For this screening we calculated the maximum atomic spin moment and density of states near the Fermi level of 9 films with (001) faces using r2SCAN as implemented in VASP, and the results are collected in the table. All calculations start from structures relaxed earlier with PBEsol.

```
crystal         crystal structure                     film  max. spin moment of an atom (μB)  DOS within 0.2 eV of the Fermi level (states/eV per atom)
Ti3Au4Hg2(001)                  –  13 Å, Hg at the surface                              0.61                                                       0.49
Co3Ni2Pt(001)                   –  10 Å, Co at the surface                              2.12                                                       0.90
VO2(001)                 P4_2/mnm                    5.6 Å                              1.14                                                       0.38
FeCo(001)                       –   8 Å, Fe at the surface                              2.87                                                       0.78
Co3Ni2(001)                  C2/m                   11.6 Å                              1.98                                                       0.89
MnP(001)                     Pnma                    8.7 Å                              2.59                                                       0.66
TiAu2(001)                 I4/mmm                   12.7 Å                              0.72                                                       0.79
Ni5Pd(001)                   P2/m                    6.1 Å                              0.88                                                       1.05
NiCu(001)                    C2/m                   15.4 Å                              0.56                                                       0.94
```

The maximum atomic spin moment spans from 0.56 μB for NiCu(001) up to 2.87 μB for FeCo(001). Sorting by density of states near the Fermi level leaves the maximum atomic spin moment without a clear pattern.